The table below lists the density of states near the Fermi level and work function of 18 films with (001) faces that contain silicon, calculated with PBEsol in VASP 6.6.1.

| crystal | crystal structure | film | DOS within 0.2 eV of the Fermi level (states/eV per atom) | work function (eV) |
|---|---|---|---|---|
| HfTa2Ga2Si2Ge2(001) | – | 13 Å, Ga at the surface | 0.44 | 4.166 |
| HfTiSi(001) | Cmcm | 4.3 Å | 0.81 | 3.835 |
| MnSi(001) | P2_13 | 6.7 Å | 0.60 | 4.372 |
| HfNi3Si4(001) | – | 11 Å, Hf at the surface | 0.39 | 4.316 |
| Ta3Si5Ge(001) | C2 | 19.8 Å | 0.55 | 4.293 |
| Ta2MoSi6(001) | C222 | 13.1 Å | 0.60 | 4.011 |
| Nb3W3Si8As4(001) | – | 12 Å, As at the surface | 0.46 | 4.765 |
| Pt2SiGe(001) | P2_1 | 5.4 Å | 0.28 | 4.829 |
| TiWMoSi6(001) | – | 10 Å, Ti at the surface | 0.57 | 4.435 |
| TiNiSi(001) | Pnma | 10.4 Å | 0.83 | 4.002 |
| PtSi(001) | Pnma | 11.9 Å | 0.30 | 4.767 |
| LaSi(001) | – | 12 Å, La at the surface | 0.94 | 3.194 |
| CoNi2PtSi2Ge2(001) | – | 9 Å, Pt at the surface | 0.46 | 4.698 |
| Ni2PtSi3(001) | – | 8 Å, Pt at the surface | 0.37 | 4.750 |
| LaNiSi2(001) | Cmcm | 8.2 Å | 0.63 | 3.876 |
| CoRuSi2(001) | – | 9 Å, Ru at the surface | 0.48 | 4.574 |
| CrFeSi2(001) | P2_1 | 13.5 Å | 0.79 | 4.716 |
| Ni3IrSi4(001) | – | 9 Å, Ir at the surface | 0.41 | 4.893 |

The highest density of states near the Fermi level belongs to LaSi(001), at 0.94 states/eV per atom. The lowest belongs to Pt2SiGe(001), at 0.28 states/eV per atom. In most cases, the crystal with the higher density of states near the Fermi level has the smaller work function. Against the tendency, the work function of CrFeSi2(001) is larger than that of HfTa2Ga2Si2Ge2(001) (4.716 eV against 4.166 eV), even though CrFeSi2(001) has the higher density of states near the Fermi level (0.79 states/eV per atom against 0.44 states/eV per atom). For the 4 entries that contain platinum, the density of states near the Fermi level averages 0.35 states/eV per atom. The remaining entries average 0.61 states/eV per atom.